Calculated values of substitution energy and change in volume per atom for point defects in crystals that contain yttrium

The following table gives the substitution energy and change in volume per atom for 9 point defects in crystals that contain yttrium. These values come from r2SCAN calculations carried out in VASP 6.6.1.

| crystal | crystal structure | defect | substitution energy (eV) | change in volume (%) |
|---|---|---|---|---|
| Y5Ir3 | P4/ncc | Zr-doped, cell of 32 atoms | -0.1 | -0.75 |
| YAl2 | cubic Laves | Zr-doped, cell of 24 atoms | 0.2 | -1.76 |
| YIr2 | cubic Laves | Hf-doped, cell of 24 atoms | 0.7 | -0.94 |
| YRu2Si2 | I4/mmm | Hf-doped, cell of 25 atoms | 1.1 | -1.74 |
| YSi2 | I4_1/amd | Hf-doped, cell of 30 atoms | 1.6 | -1.49 |
| YC2 | I4/mmm | Ge-doped, cell of 24 atoms | 2.2 | 3.37 |
| YNbO4 | P2/c | W-doped, cell of 24 atoms | 3.3 | 0.05 |
| YB6 | Pm-3m | Hf-doped, cell of 56 atoms | 3.9 | -0.60 |
| YSc3InN5 | R3m | Si-doped, cell of 30 atoms | 6.6 | 4.59 |

The substitution energy mostly increases together with the change in volume per atom. Zr-doped Y5Ir3 departs from this trend. Its change in volume per atom is larger than that of Hf-doped YRu2Si2 (-0.75 % against -1.74 %), yet its substitution energy is lower (-0.1 eV against 1.1 eV). The comparison of Ge-doped YC2 with Hf-doped YB6 gives another counterexample. Of the two, Ge-doped YC2 has the larger change in volume per atom, 3.37 % against -0.60 %. Its substitution energy, however, is lower than that of Hf-doped YB6, 2.2 eV against 3.9 eV. The defects are neutral, and their energies refer to atoms exchanged with the pure elements.